For 11 crystals of space group R3m, the table reports the transverse speed of sound and estimated Vickers hardness, computed at the MACE-MPA-0 level in MACE.

```
crystal      transverse speed of sound (km/s)  estimated Vickers hardness (GPa)
GaIn4Sb3As2                             1.903                              2.94
In5As4N                                 1.887                              2.96
Ga2InB2Sb5                              1.997                              3.38
Al4GaSb5                                2.406                              3.82
Si5Sn3                                  2.527                              3.87
Si2Ge5Sn3                               2.282                              3.91
GaIn3SbP3                               2.333                              3.93
Al4SbAs2P                               3.051                              5.00
Al2Ga3SbP4                              3.078                              5.42
GaBSbAs                                 2.567                              5.46
Al4Ga3As3P4                             3.350                              6.12
```

The estimated Vickers hardness and the transverse speed of sound broadly increase together: where the estimated Vickers hardness is higher, the transverse speed of sound is usually higher. The tendency does not hold for Si2Ge5Sn3 and Al4GaSb5. Although the estimated Vickers hardness of Si2Ge5Sn3 is higher (3.91 GPa compared with 3.82 GPa), its transverse speed of sound, 2.282 km/s, is lower than that of Al4GaSb5, 2.406 km/s.

Al4Ga3As3P4 shows the highest transverse speed of sound in the set, 3.350 km/s, while In5As4N shows the lowest, 1.887 km/s. The 4 crystals that contain aluminium have a mean transverse speed of sound of 2.971 km/s, compared with 2.214 km/s for the others.